### Overview of electron affinity, ionisation energy and band gap in films with (111) faces that contain silicon

Calculated with PBEsol in GPAW, the electron affinity, ionisation energy and band gap of 9 films with (111) faces that contain silicon are collected in the table below.

\begin{tabular}{lrrrrr}
\hline
crystal & crystal structure & film & electron affinity (eV) & ionisation energy (eV) & band gap (eV) \\
\hline
Si(111) & diamond & 12.6 Å, H-capped & 3.866 & 4.7 & 0.86 \\
Si4H(111) & – & 13 Å, H-capped, H at the surface & 3.856 & 4.7 & 0.86 \\
Si3Cl(111) & – & 9 Å, H-capped, Cl at the surface & 4.859 & 5.7 & 0.82 \\
Si3F(111) & – & 9 Å, H-capped, F at the surface & 5.778 & 6.5 & 0.77 \\
Si3Br(111) & – & 9 Å, H-capped, Br at the surface & 4.536 & 5.3 & 0.76 \\
Si4F(111) & – & 13 Å, H-capped, F at the surface & 5.863 & 6.6 & 0.69 \\
Si4Br(111) & – & 13 Å, H-capped, Br at the surface & 4.602 & 5.3 & 0.69 \\
Mg2Si(111) & – & 15 Å, Mg at the surface & 2.945 & 3.3 & 0.38 \\
Mg3BeSi2(111) & – & 15 Å, Be at the surface & 4.582 & 4.8 & 0.22 \\
\hline
\end{tabular}

Electron affinity ranges from 2.945 eV for Mg2Si(111) to 5.863 eV for Si4F(111). Where the electron affinity is larger, the ionisation energy tends to be higher too. Against the tendency, Mg3BeSi2(111) has a larger electron affinity than Si3Br(111) (4.582 eV against 4.536 eV) and still an ionisation energy that is lower, 4.8 eV against 5.3 eV.